**Crystals of two elements: band gap and net spin moment per atom**

This table holds the band gap and net spin moment per atom of 10 crystals of two elements. The numbers come from HSE06 calculations run in the unnamed code. The crystal structures were relaxed beforehand with another method, PBE. The mean atomic mass does not come from the calculations. You can get it from the formula alone.

| crystal | band gap (eV) | mean atomic mass (u) | net moment per atom (μB) |
|---|---|---|---|
| MnO (R-3m) | 2.9 | 35.5 | 0.0 |
| Cr2F5 (C2/c) | 2.4 | 28.4 | 1.0 |
| Fe4O5 (Cmcm) | 0.0 | 33.7 | 2.0 |
| MnF2 (rutile) | 4.9 | 31.0 | 0.0 |
| FeO (rock salt) | 0.0 | 35.9 | 2.0 |
| Fe4N (Pm-3m) | 0.0 | 47.5 | 2.2 |
| MnS (I-4m2) | 3.4 | 43.5 | 0.0 |
| FeF2 (rutile) | 3.6 | 31.3 | 0.0 |
| NdTe (rock salt) | 0.0 | 135.9 | 1.6 |
| Mn4O5 (Cmcm) | 0.0 | 33.3 | 2.0 |

Of the crystals listed, 3 contain fluorine. Their band gap averages 3.6 eV, against 0.9 eV for the others. Compare the band gap and net spin moment per atom columns. Mostly, where the band gap is larger, the net spin moment per atom is smaller.